Values of densities of states near the Fermi level calculated for crystals that contain tungsten

For 9 crystals that contain tungsten, the densities of states near the Fermi level given below were calculated with PBE in Elk 10.4.9. The calculations rest on structures relaxed earlier with r2SCAN. The mean atomic mass is independent of the calculations, being determined by the formula.

| crystal | structure | DOS within 0.2 eV of the Fermi level (states/eV per atom) | mean atomic mass (u) |
|---|---|---|---|
| TiTaWMo | Pmmn | 1.01 | 127 |
| WAs | wurtzite | 0.91 | 129 |
| WN | wurtzite | 0.68 | 99 |
| PtW | Pmma | 0.65 | 189 |
| W2SiC | R-3m | 0.56 | 102 |
| Zr3WN4 | Pm-3m | 0.48 | 64 |
| WB | Cmcm | 0.40 | 97 |
| NbWSi3Ge | Cm | 0.26 | 72 |
| Al5CuW2 | P4/mmm | 0.12 | 71 |

- Ordered by mean atomic mass, the crystals fall roughly into the same order of density of states near the Fermi level.
- The trend does not hold for PtW relative to TiTaWMo. The mean atomic mass is higher for PtW (189 u) than for TiTaWMo (127 u), while the density of states near the Fermi level is lower for PtW (0.65 states/eV per atom) than for TiTaWMo (1.01 states/eV per atom).
- Another counterexample concerns NbWSi3Ge and Zr3WN4. Although NbWSi3Ge has the higher mean atomic mass of the two (72 u versus 64 u), its density of states near the Fermi level is lower (0.26 states/eV per atom versus 0.48 states/eV per atom).
- Among these crystals, the density of states near the Fermi level is highest for TiTaWMo (1.01 states/eV per atom) and lowest for Al5CuW2 (0.12 states/eV per atom).